For 11 crystals that contain magnesium, the Young's modulus, Poisson's ratio and Debye temperature were computed at the SevenNet-l3i5 level with SevenNet. The table gives the results.

| crystal | structure | Young's modulus (GPa) | Poisson's ratio | elastic Debye temperature (K) |
|---|---|---|---|---|
| LiMg2In2Ni3 | P-4m2 | 64 | 0.379 | 261.2 |
| Na4Mg2SeS3 | P1 | 30 | 0.284 | 270.6 |
| MgZn3Se2S2 | R3m | 57 | 0.341 | 270.8 |
| MgZnCd2O4 | Amm2 | 79 | 0.377 | 316.7 |
| MgTeH2O5 | C2/c | 55 | 0.262 | 357.6 |
| Mg3Si2GeP6 | C2 | 62 | 0.346 | 365.5 |
| MgAl4SnO8 | F-43m | 85 | 0.415 | 410.4 |
| Mg4ZnCdO6 | Cm | 106 | 0.341 | 449.7 |
| RbKMg2F6 | P4/mmm | 102 | 0.236 | 475.8 |
| Mg4SiGe2SnO12 | P1 | 127 | 0.304 | 501.0 |
| Mg4ZnO5 | I4/m | 227 | 0.248 | 725.4 |

The table shows a tendency for the Debye temperature to rise along with the Young's modulus. Compare LiMg2In2Ni3 and MgTeH2O5: the Young's modulus is 64 GPa for LiMg2In2Ni3 and 55 GPa for MgTeH2O5, while the Debye temperature is 261.2 K and 357.6 K. Against the tendency, the Debye temperature of LiMg2In2Ni3 is lower. Mg4ZnO5 reaches the highest Young's modulus in the table (227 GPa), while Na4Mg2SeS3 has the lowest (30 GPa). Among the 6 crystals that contain oxygen, the Young's modulus averages 113 GPa. Outside this group the average is 63 GPa.